### Computed values of density of states near the Fermi level and Fermi velocity for crystals that contain zirconium

For 8 crystals that contain zirconium, the density of states near the Fermi level and Fermi velocity were obtained from TPSS calculations carried out with VASP, and the results are collected in the following table. Before the calculations, the structures were relaxed with PBEsol. Unlike the other columns, the mean atomic mass is determined by the formula alone and was not calculated.

```
crystal,mean atomic mass (u),DOS within 0.2 eV of the Fermi level (states/eV per atom),mean Fermi velocity (×10⁵ m/s)
Zr2CoCu (Pm),76.2,0.92,2.24
BaLu2Zr (P-6m2),144.6,1.14,2.66
ZrVSiGe (Pmm2),60.7,0.82,3.15
ZrHg3 (Cu3Au type),173.2,0.82,4.09
ZrTiSiGe (Pmmm),60.0,0.51,4.09
ZrHfSiGe (Pmmm),92.6,0.42,4.25
ZrIr3 (Cu3Au type),167.0,0.66,5.28
ZrAl3 (Cu3Au type),43.0,0.44,7.50
```

At the upper end of the range of Fermi velocities stands ZrAl3 with 7.50 ×10⁵ m/s, and at the lower end Zr2CoCu with 2.24 ×10⁵ m/s. A higher density of states near the Fermi level is usually accompanied by a lower Fermi velocity in this table. An exception is BaLu2Zr compared with Zr2CoCu. Its density of states near the Fermi level is higher: 1.14 states/eV per atom versus 0.92 states/eV per atom. Its Fermi velocity is higher: 2.66 ×10⁵ m/s versus 2.24 ×10⁵ m/s.